The table lists the formation energy, volume per atom and density of 8 crystals of space group P2/m, calculated with PBEsol in VASP. Unlike the other columns, the mean atomic mass is not calculated but taken from the formula.

\begin{tabular}{lrrrr}
\hline
crystal & formation energy (eV/atom) & mean atomic mass (u) & volume per atom (Å³) & density (g/cm³) \\
\hline
Zr3Hf3CN5 & -1.84 & 74.3 & 11.7 & 10.519 \\
Nb3Ag & 0.14 & 96.6 & 17.2 & 9.321 \\
Co2CuPdO4 & -0.94 & 44.0 & 9.9 & 7.403 \\
GaAgHg2O4 & -0.72 & 80.3 & 14.2 & 9.368 \\
HfTi7N8 & -1.95 & 39.1 & 9.6 & 6.773 \\
CoNiRu2Si8 & -0.43 & 45.4 & 13.7 & 5.486 \\
Al8Cd2NiPt & -0.24 & 57.9 & 18.0 & 5.330 \\
WMo & 0.00 & 139.9 & 15.5 & 14.948 \\
\hline
\end{tabular}

Looking at the formation energy column, the highest value belongs to Nb3Ag (0.14 eV/atom) and the lowest to HfTi7N8 (−1.95 eV/atom). A larger volume per atom mostly goes with a higher formation energy in this table. Compare Zr3Hf3CN5 with Co2CuPdO4. The volume per atom of Zr3Hf3CN5 is larger (11.7 Å³ against 9.9 Å³), while its formation energy is lower (−1.84 eV/atom against −0.94 eV/atom).